For 17 point defects in crystals that contain barium, the table gives the change in volume per atom and maximum atomic spin moment, all calculated in the unnamed plane-wave code at the PBE level.

| crystal | crystal structure | defect | change in volume (%) | max. spin moment of an atom (μB) |
|---|---|---|---|---|
| BaSr | CsCl type | Eu-doped, cell of 32 atoms | -1.18 | 7.1 |
| Ba2YCu3O8 | P4/mmm | Eu-doped, cell of 28 atoms | -1.21 | 6.1 |
| Ba2MnO3 | C2/c | Cr-doped, cell of 24 atoms | -0.90 | 3.7 |
| BaSc4Si3 | P4/mmm | 12.5% Mn | -2.50 | 3.6 |
| Ba2TiSnO6 | Fm-3m | Fe-doped, cell of 40 atoms | -0.28 | 3.1 |
| BaSrHf2O6 | Cmmm | 12.5% Fe | -1.73 | 3.0 |
| Ba2SrZr2SnO9 | Cmmm | N-doped, cell of 30 atoms | 0.76 | 0.6 |
| Ba2NbRuO6 | Fm-3m | Y-doped, cell of 40 atoms | -0.37 | 0.5 |
| BaBe3O4 | P-62c | N-doped, cell of 64 atoms | 0.37 | 0.5 |
| Ba2LaSbO6 | R-3 | P-doped, cell of 40 atoms | 3.33 | 0.3 |
| Ba2YInTe5 | Cmc2_1 | Sb-doped, cell of 36 atoms | 0.02 | 0.3 |
| Ba2ZnMoO6 | Fm-3m | N-doped, cell of 40 atoms | 0.43 | 0.3 |
| BaSrCa2N2Cl2 | R3m | Se-doped, cell of 32 atoms | 0.59 | 0.3 |
| BaSnP2O8 | C2/m | 25% Si | 1.38 | 0.3 |
| BaS2 | C2/c | 6.25% As | 1.01 | 0.2 |
| Ba2NaCu2AgO4 | P-1 | Pb-doped, cell of 30 atoms | 5.43 | 0.1 |
| Ba2NaOsO6 | Fm-3m | Cs-doped, cell of 40 atoms | 1.48 | 0.0 |

In most cases, the crystals with a larger maximum atomic spin moment show a smaller change in volume per atom. Compare N-doped Ba2SrZr2SnO9 with Sb-doped Ba2YInTe5. Although the maximum atomic spin moment of N-doped Ba2SrZr2SnO9 is larger (0.6 μB against 0.3 μB), its change in volume per atom is larger, at 0.76 % against 0.02 %. Among these, Pb-doped Ba2NaCu2AgO4 has the largest change in volume per atom (5.43 %) and BaSc4Si3 with 12.5% Mn has the smallest change in volume per atom (-2.50 %).